I ran PBEsol calculations in VASP 6.6.1 for 13 films that contain aluminium, and the table collects the resulting electron affinity and ionisation energy. The atomic positions and cell shapes were taken from a prior PBE relaxation.

```
crystal	crystal structure	film	electron affinity (eV)	ionisation energy (eV)
Al2O3(0001)	R-3c	6.6 Å	1.989	6.901
ScAlN2(11-20)	P3m1	6.7 Å	2.188	4.429
YSc2AlN4(010)	C2/m	8.0 Å	2.505	3.434
AlBiO3(11-20)	R3c	8.1 Å	2.545	5.351
YAlN2(11-20)	R3m	5.1 Å	2.655	3.611
AlN(11-20)	wurtzite	11.0 Å	2.937	5.850
Sc2AlN3(10-10)	P-3m1	10.8 Å	3.066	4.013
AlGa2As3(11-20)	P3m1	4.1 Å	3.724	5.404
AlGa2SbAs2(11-20)	P3m1	8.4 Å	4.047	4.944
AlAgSe2(110)	I-42d	8.5 Å	4.148	5.794
AlGaSe3(010)	Cc	6.8 Å	4.266	5.722
AlInSbAs(11-20)	R3m	6.5 Å	4.769	4.978
Al2SbAs(11-20)	R3m	6.3 Å	5.018	5.103
```

Of all the entries, Al2SbAs(11-20) comes out with the largest electron affinity (5.018 eV) and Al2O3(0001) with the smallest (1.989 eV). In this table there is no clear relation between the ionisation energy and the electron affinity. Among the crystals, 3 contain antimony. Their average electron affinity is 4.611 eV, against 3.002 eV for the rest of the table.